## Crystals of four elements: shear modulus, bulk modulus and mean nearest-neighbour distance

Table of shear modulus, bulk modulus and mean nearest-neighbour distance for 11 crystals of four elements. The calculations were done in UPET with PET-OMat-S. The mean atomic mass doesn't depend on the calculations at all. It follows from the formula.

| crystal | structure | shear modulus (GPa) | mean atomic mass (u) | bulk modulus (GPa) | mean nearest-neighbour distance (Å) |
|---|---|---|---|---|---|
| Ta2WMoSi8 | Cmm2 | 141.4 | 72.20 | 191 | 2.6425 |
| PtRu3Si3Ge | Pm | 91.9 | 81.90 | 196 | 2.4454 |
| Si4GeSnC4 | Imm2 | 91.2 | 35.17 | 147 | 1.9914 |
| Ni2PtIrSi4 | Pm | 83.9 | 77.13 | 178 | 2.3403 |
| AlGaIn2N4 | P3m1 | 72.9 | 47.80 | 142 | 1.9925 |
| ZrHf2PdSi4 | Pm | 50.0 | 83.37 | 123 | 2.5478 |
| ScZrMnCo | P4mm | 48.3 | 62.51 | 99 | 2.7340 |
| AlGa2As2P | Imm2 | 41.2 | 57.87 | 67 | 2.4231 |
| AlGaInAs3 | Pm | 32.6 | 72.72 | 57 | 2.5165 |
| GaIn7Sb2As6 | Pm | 23.8 | 97.91 | 45 | 2.6628 |
| KBaAl2Au2 | Cm | 13.9 | 104.06 | 32 | 2.8408 |

The bulk modulus of PtRu3Si3Ge is highest in the table at 196 GPa, while that of KBaAl2Au2 is lowest at 32 GPa. There is a general tendency for a higher bulk modulus to come with a higher shear modulus. PtRu3Si3Ge and Ta2WMoSi8 don't fit this. The bulk modulus of PtRu3Si3Ge is higher (196 GPa vs. 191 GPa), but its shear modulus of 91.9 GPa is lower than the 141.4 GPa of Ta2WMoSi8. The 5 crystals that contain silicon have a mean bulk modulus of 167 GPa. For the others the mean is 74 GPa.